Calculated shear modulus and longitudinal speed of sound of crystals of space group R3m

For 19 crystals of space group R3m, this entry gives shear modulus and longitudinal speed of sound as obtained from PET-OMat-S calculations in UPET 0.3.1.

```
crystal      shear modulus (GPa)  longitudinal speed of sound (km/s)
Cd6HgTe7                      13                                 3.0
GeSe                          21                                 3.5
Mg4ZnTe3S2                    16                                 4.2
AlInSbN                       23                                 4.2
Al2Ga3BiAs4                   30                                 4.3
VTlC2                         44                                 4.7
Na2Ta3MnO8                    33                                 4.7
Mg5Se4S                       16                                 4.7
CaScTlN2                      55                                 4.9
Zr2FeRuSe2                    72                                 5.2
AlCoCu2                       51                                 5.3
HfTaVC2                      131                                 5.9
ZrWMoC2                      112                                 6.0
Al4As3P                       41                                 6.2
Mo3N2                         67                                 6.5
V2CoNiSi2                     93                                 7.3
HfSi4C5                       95                                 7.8
TiMoCN                       138                                 8.1
B12AsP                       164                                11.4
```

The shear modulus and the longitudinal speed of sound mostly rise together in this table. Zr2FeRuSe2 runs against this tendency: its shear modulus of 72 GPa is higher than that of Al4As3P (41 GPa), yet its longitudinal speed of sound, 5.2 km/s, is lower than the 6.2 km/s of Al4As3P. Also at odds with the tendency is HfTaVC2 relative to Mo3N2. Its shear modulus (131 GPa) is higher than that of Mo3N2 (67 GPa), and still its longitudinal speed of sound (5.9 km/s) is lower than the value for Mo3N2 (6.5 km/s). The longitudinal speed of sound ranges from 3.0 km/s for Cd6HgTe7 to 11.4 km/s for B12AsP. A mean longitudinal speed of sound of 7.3 km/s holds for the 3 crystals that contain arsenic. For the remaining crystals it is 5.4 km/s.